The density of states near the Fermi level and maximum atomic spin moment of 10 point defects in crystals that contain silicon were calculated with PBEsol, using GPAW 26.7.0, and are collected in the table.

\begin{tabular}{lrrrr}
\hline
crystal & crystal structure & defect & DOS within 0.4 eV of the Fermi level (states/eV per atom) & max. spin moment of an atom (μB) \\
\hline
CoNiSi2 & Pmm2 & Ni vacancy, cell of 31 atoms & 0.41 & 0.25 \\
CoWSi4 & P4/mmm & Co interstitial, cell of 25 atoms & 0.36 & 0.29 \\
TaMnSi & P-62m & Ge-doped, cell of 27 atoms & 0.70 & 0.71 \\
CoNiSi & half-Heusler & Ge-doped, cell of 24 atoms & 1.28 & 1.11 \\
Co5Ru2Si2Ge2 & P3m1 & 20\% Al & 0.84 & 1.16 \\
WMoSi4 & C2/m & 16.7\% Fe & 0.15 & 1.24 \\
Co4SiGe & Pmc2\_1 & Co-on-Si antisite, cell of 24 atoms & 1.02 & 1.75 \\
LaMn2Si2 & I4/mmm & 25\% Sb, −1.5\% biaxial strain in the (001) plane & 0.64 & 1.79 \\
MnAg2SiO4 & P-3m1 & 12.5\% Pb, +3\% biaxial strain in the (0001) plane & 0.23 & 2.54 \\
FeCo2Si & Heusler & Al-doped, cell of 32 atoms & 1.09 & 2.65 \\
\hline
\end{tabular}

In this set, maximum atomic spin moment and density of states near the Fermi level do not appear to be related in any clear way. Al-doped FeCo2Si has the largest maximum atomic spin moment in the table (2.65 μB), and the Ni vacancy in CoNiSi2 the smallest maximum atomic spin moment (0.25 μB).